### Results for crystals of space group I4/mmm: elastic constant C13, Poisson's ratio and elastic constant C33

UPET 0.3.1 calculations at the PET-MAD-S 1.6 level provide the elastic constant C13, Poisson's ratio and elastic constant C33 listed here for 7 crystals of space group I4/mmm.

```
crystal     C13 (GPa)  Poisson's ratio  C33 (GPa)
Sc2GaN3           134            0.206     358.27
Sc2InN3           119            0.218     321.46
Sc2AlN3           110            0.163     398.35
Hf2Zn             102            0.316     136.13
Nb7V               96            0.443     157.92
Zr3CN2             79            0.215     473.45
ZnPb2TeSe2         22            0.339      93.25
```

Where the elastic constant C33 is higher, the Poisson's ratio tends to be lower. Nb7V and Hf2Zn go against this tendency. The elastic constant C33 of Nb7V is higher (157.92 GPa against 136.13 GPa), but its Poisson's ratio is higher (0.443 against 0.316). Poisson's ratio rises at each step along Sc2AlN3 0.163, Sc2GaN3 0.206, Sc2InN3 0.218, where one element moves down its group. Poisson's ratio ranges from 0.163 for Sc2AlN3 to 0.443 for Nb7V. The 4 crystals that contain nitrogen have a mean Poisson's ratio of 0.201, the others one of 0.366.